# Calculated values of maximum zone-centre phonon frequency without LO shift and longitudinal speed of sound for crystals that contain silicon

Calculations with SevenNet-0 in SevenNet were made for 9 crystals that contain silicon, and the maximum zone-centre phonon frequency without LO shift and longitudinal speed of sound obtained from them are listed below.

```
crystal                max. phonon at Γ, no LO shift (cm⁻¹)  longitudinal speed of sound (km/s)
TaNiSi (half-Heusler)                                263.54                                 4.5
Hf3Co3SiGe2 (P-6)                                    319.65                                 4.6
HfCo2PdSi4 (Pm)                                      406.98                                 5.1
WMoSiN (Pmm2)                                        415.77                                 5.7
Hf3Pd2Si3 (Cmcm)                                     438.45                                 4.6
Si5SnC6 (C2)                                         831.05                                 9.3
Mg2SiGeN4 (Pc)                                       853.79                                 8.5
SiGeSn2O8 (I-4m2)                                    926.65                                 7.2
HfSi5N8 (Pm)                                        1061.61                                 8.0
```

The longitudinal speed of sound and the maximum zone-centre phonon frequency without LO shift went largely together: a higher longitudinal speed of sound usually came with a higher maximum zone-centre phonon frequency without LO shift. One exception was Si5SnC6: its longitudinal speed of sound was higher than that of SiGeSn2O8 (9.3 km/s against 7.2 km/s), yet its maximum zone-centre phonon frequency without LO shift, 831.05 cm⁻¹, was lower than the 926.65 cm⁻¹ of SiGeSn2O8. The values of the longitudinal speed of sound spanned the range between TaNiSi, with 4.5 km/s, and Si5SnC6, with 9.3 km/s.